## Computed lattice parameter a, band gap, shear modulus and c-axis lattice thermal conductivity at 300 K of selected crystals of space group P-4m2 that contain phosphorus

The table lists the lattice parameter a, band gap, shear modulus and c-axis lattice thermal conductivity at 300 K of 11 crystals of space group P-4m2 that contain phosphorus, calculated with PBEsol in VASP.

```
crystal     a (Å)  band gap (eV)  shear modulus (GPa)  c-axis lattice thermal conductivity at 300 K (W/(m K))
B2PN       2.8860            0.3                  215                                                   116.7
Ga4AsP3    3.8856            1.3                   51                                                    34.2
Ga3InP4    3.9164            1.3                   46                                                    33.1
Al4AsP3    3.9079            1.3                   44                                                    31.7
In4AsP3    4.1969            0.3                   31                                                    26.7
Al3AsP2    3.9184            1.2                   44                                                    26.3
Al2SbP     4.1057            0.5                   36                                                    24.3
AlGa2InP4  3.9215            1.3                   45                                                    23.3
In3AsP2    4.2094            0.2                   30                                                    22.3
Ga2SbP     4.0759            0.3                   39                                                    20.9
Al3InP4    3.9379            1.4                   42                                                    16.9
```

A larger lattice parameter a is mostly accompanied by a lower shear modulus. AlGa2InP4 deviates from this trend: its lattice parameter a (3.9215 Å) exceeds that of Al4AsP3 (3.9079 Å), yet its shear modulus (45 GPa) is higher than that of Al4AsP3 (44 GPa). For Al4AsP3 44 GPa, Ga4AsP3 51 GPa, In4AsP3 31 GPa, where a single element is replaced by its heavier homologue, the shear modulus changes direction along the series.